# Calculated ionisation energy and band gap for films that contain potassium

Below are the ionisation energy and band gap of 6 films that contain potassium, all calculated with WC in SIESTA.

```
crystal         crystal structure                   film  ionisation energy (eV)  band gap (eV)
RbKS(111)                       –  9 Å, K at the surface                   2.894           2.18
KAuS(100)                    Cmcm                  9.4 Å                   4.183           1.99
K2HBrO(100)                P2_1/m                 12.6 Å                   4.277           3.72
K2IBr(110)                 P4/mmm                 11.9 Å                   5.022           3.62
K4NaCl5(11-20)               R-3m                  6.6 Å                   5.332           4.51
KNa2Cl3(010)                 Immm                 11.8 Å                   6.172           5.20
```

The largest band gap belongs to KNa2Cl3(010) (5.20 eV), while KAuS(100) has the smallest (1.99 eV). There is a tendency for a higher ionisation energy to come with a larger band gap. Compare KAuS(100) with RbKS(111). The ionisation energy of KAuS(100) is higher (4.183 eV against 2.894 eV), and still its band gap of 1.99 eV is smaller than that of RbKS(111), which is 2.18 eV.